Calculations with AM05 in VASP gave volume per atom and Fermi velocity for 16 crystals that contain rhodium. The results are listed below.

| crystal | structure | volume per atom (Å³) | mean Fermi velocity (×10⁵ m/s) |
|---|---|---|---|
| RhGe | zinc blende | 20.11 | 8.43 |
| RhSn | NiAs type | 18.61 | 8.26 |
| In2Rh | P4/mmm | 20.75 | 7.19 |
| InCuAgRh | Pmmm | 15.22 | 6.92 |
| RhBi | NiAs type | 20.52 | 6.50 |
| NbRh | P4/mmm | 15.25 | 6.17 |
| AlRh | CsCl type | 13.09 | 5.74 |
| ThRh | Cmcm | 22.34 | 5.70 |
| PdRhO2 | R-3m | 11.80 | 5.19 |
| HfRh3 | Cu3Au type | 14.61 | 4.32 |
| MnRh2Ge | Heusler | 13.41 | 3.73 |
| PdRh | P4/mmm | 13.90 | 3.57 |
| AlAgPtRh | Pmmm | 14.52 | 3.51 |
| CuRh3 | Pmmm | 12.95 | 2.88 |
| TiAlCuRh | F-43m | 13.63 | 2.77 |
| MnGaRh2 | Heusler | 13.25 | 2.17 |

The volume per atom is largest for ThRh (22.34 Å³) and smallest for PdRhO2 (11.80 Å³). Where the volume per atom is larger, the Fermi velocity is mostly higher too. AlAgPtRh does not follow this. Its volume per atom is larger than that of AlRh, 14.52 Å³ against 13.09 Å³. Yet its Fermi velocity is lower: 3.51 ×10⁵ m/s against 5.74 ×10⁵ m/s. The volume per atom is almost equal for AlRh (13.09 Å³) and CuRh3 (12.95 Å³). The Fermi velocity is not: 5.74 ×10⁵ m/s for AlRh, 2.88 ×10⁵ m/s for CuRh3.